**Calculated change in volume per atom and distance to the site's neighbours of point defects in crystals that contain aluminium**

Table contents: change in volume per atom and distance to the site's neighbours of 13 point defects in crystals that contain aluminium, from PET-OMat-S calculations performed with UPET.

```json
[
  {"crystal": "AlGa5As3P3", "crystal structure": "Pm", "defect": "Si-doped, cell of 24 atoms", "change in volume (%)": -0.2, "mean distance to neighbours (Å)": 2.394},
  {"crystal": "Al4SbAs2P", "crystal structure": "R3m", "defect": "Si-doped, cell of 32 atoms", "change in volume (%)": -1.8, "mean distance to neighbours (Å)": 2.430},
  {"crystal": "Al2CoAg", "crystal structure": "P4/mmm", "defect": "12.5% Ni, −3% biaxial strain in the (001) plane", "change in volume (%)": 0.1, "mean distance to neighbours (Å)": 2.478},
  {"crystal": "Al3InAs2P2", "crystal structure": "Pm", "defect": "Si-doped, +2.4% biaxial strain in the (001) plane, cell of 32 atoms", "change in volume (%)": 0.4, "mean distance to neighbours (Å)": 2.496},
  {"crystal": "AlGa2InAs4", "crystal structure": "P-4m2", "defect": "Ge-doped, cell of 32 atoms", "change in volume (%)": -1.0, "mean distance to neighbours (Å)": 2.512},
  {"crystal": "Al2CoCu", "crystal structure": "P4/mmm", "defect": "12.5% Ru", "change in volume (%)": 1.1, "mean distance to neighbours (Å)": 2.527},
  {"crystal": "YSc3Al3N7", "crystal structure": "R3m", "defect": "4.76% Si", "change in volume (%)": 4.2, "mean distance to neighbours (Å)": 2.535},
  {"crystal": "Al3In3Sb4P2", "crystal structure": "P3m1", "defect": "16.7% Si", "change in volume (%)": 0.3, "mean distance to neighbours (Å)": 2.555},
  {"crystal": "Al2Ga3As2P3", "crystal structure": "Cm", "defect": "Sn-doped, cell of 30 atoms", "change in volume (%)": 1.8, "mean distance to neighbours (Å)": 2.569},
  {"crystal": "AlInSbP", "crystal structure": "Pmm2", "defect": "Ge-doped, cell of 32 atoms", "change in volume (%)": 0.8, "mean distance to neighbours (Å)": 2.573},
  {"crystal": "Al2AsP", "crystal structure": "P-4m2", "defect": "25% Te", "change in volume (%)": 3.1, "mean distance to neighbours (Å)": 2.687},
  {"crystal": "Al3CoNiPt", "crystal structure": "C2/m", "defect": "Au-doped, cell of 24 atoms", "change in volume (%)": 1.0, "mean distance to neighbours (Å)": 2.779},
  {"crystal": "Nb4Al2CN", "crystal structure": "P-3m1", "defect": "25% Sb", "change in volume (%)": 11.0, "mean distance to neighbours (Å)": 2.848}
]
```

- In most cases the change in volume per atom is larger where the distance to the site's neighbours is larger.
- Au-doped Al3CoNiPt deviates from this trend: its distance to the site's neighbours (2.779 Å) exceeds that of YSc3Al3N7 with 4.76% Si (2.535 Å), yet its change in volume per atom (1.0 %) is smaller than that of YSc3Al3N7 with 4.76% Si (4.2 %).
- Among the listed crystals, change in volume per atom is largest for Nb4Al2CN with 25% Sb (11.0 %) and smallest for Si-doped Al4SbAs2P (-1.8 %).